Notes on maximum atomic spin moments of crystals of space group P3m1

I ran PBEsol calculations in CP2K 2026.2 for 8 crystals of space group P3m1 and collected their maximum atomic spin moments in the table below. The geometries come from an earlier relaxation with rev-vdW-DF2. The mean atomic mass column comes straight from the formula, not from the calculations.

| crystal | max. spin moment of an atom (μB) | mean atomic mass (u) |
|---|---|---|
| ZrVSnS6 | 1.4 | 50 |
| V4Te6SeS | 1.2 | 90 |
| VSn3SeS7 | 1.6 | 59 |
| VWTeSe3 | 1.2 | 100 |
| V2W2Te7Se | 1.2 | 120 |
| TiSi3SnC3 | 0.3 | 36 |
| VW3SeS7 | 0.8 | 75 |
| Re4Te6SeS | 0.5 | 135 |

I see no clear relation between maximum atomic spin moment and mean atomic mass in this table. VSn3SeS7 has the largest maximum atomic spin moment in the table, 1.6 μB, and TiSi3SnC3 has the smallest maximum atomic spin moment, 0.3 μB.